### Films with (010) faces: mean nearest-neighbour distance and electron affinity

All mean nearest-neighbour distance and electron affinity values in the following table come from PBEsol calculations in GPAW. The table covers 16 films with (010) faces.

```
crystal         crystal structure                               film  mean nearest-neighbour distance (Å)  electron affinity (eV)
BaCSNCl(010)               P2_1/m                              6.9 Å                                 1.96                    1.64
Pb2O3(010)                   Cmcm                              5.5 Å                                 2.20                    3.87
HfSnS3(010)                  Pnma                              5.5 Å                                 2.45                    4.25
CsPbBr3(010)                 Pnma                              4.5 Å                                 2.92                    2.56
MgZnO2(010)                Pmc2_1                              5.6 Å                                 1.89                    3.39
Si3GeCl(010)                    –  13 Å, H-capped, Cl at the surface                                 2.26                    5.27
YVPb2O6(010)                 Amm2                             12.4 Å                                 1.97                    4.18
AgBi2S3Br(010)             P2_1/m                              8.0 Å                                 2.56                    4.34
CsGaSe3(010)               P2_1/c                             12.8 Å                                 2.63                    2.50
NaBiS2(010)                  Fdd2                              8.7 Å                                 2.67                    3.95
Zn2BeSeS2(010)               Imm2                              5.6 Å                                 2.18                    3.58
Li2LuBiS4(010)               C2/m                              7.7 Å                                 2.47                    3.09
HfSiO4(010)                  Cmmm                              9.8 Å                                 1.86                    5.77
ZnCd2SeS2(010)               Imm2                             12.1 Å                                 2.39                    4.30
GaInS3(010)                    Cc                             13.3 Å                                 2.30                    4.47
Al4SbAs2P(010)                 Cm                              8.1 Å                                 2.42                    4.35
```

Mean nearest-neighbour distance does not follow electron affinity here in any way I can make out. The largest electron affinity in the table belongs to HfSiO4(010) (5.77 eV), the smallest to BaCSNCl(010) (1.64 eV).